# Band gaps for a set of crystals of two elements

Calculations with HSE06, carried out in PySCF 2.15.1, provide the band gaps of the 13 crystals of two elements listed in the table below. The calculations were performed on crystal structures that had first been relaxed with r2SCAN. Unlike the other columns, the mean atomic mass is not calculated but is determined by the formula alone.

```
crystal     structure  mean atomic mass (u)  band gap (eV)
TiO2           rutile                  26.6          3.184
CaO         rock salt                  28.0          5.245
GeO2           rutile                  34.9          3.300
Si3Ge            P3m1                  39.2          0.988
GeC       zinc blende                  42.3          2.609
GeC            P6_3mc                  42.3          3.132
Si3Sn           P-4m2                  50.7          0.782
GaS            I4/mcm                  50.9          0.723
InN          wurtzite                  64.4          0.506
Rb2S     antifluorite                  67.7          3.040
SiSn            P-6m2                  73.4          0.713
LaN         rock salt                  76.5          0.619
Rb2Te    antifluorite                  99.5          2.594
```

Crystals with a higher mean atomic mass tend to have a smaller band gap, although the relation is not strict. Rb2Te departs from this tendency: its mean atomic mass is higher than that of InN (99.5 u against 64.4 u), yet its band gap is larger (2.594 eV against 0.506 eV). The same irregularity appears for Rb2S relative to Si3Ge. Here Rb2S has the higher mean atomic mass of the two, with 67.7 u against 39.2 u, and yet its band gap is larger, amounting to 3.040 eV as against 0.988 eV for Si3Ge. Among these crystals, the band gap is largest for CaO (5.245 eV) and smallest for InN (0.506 eV).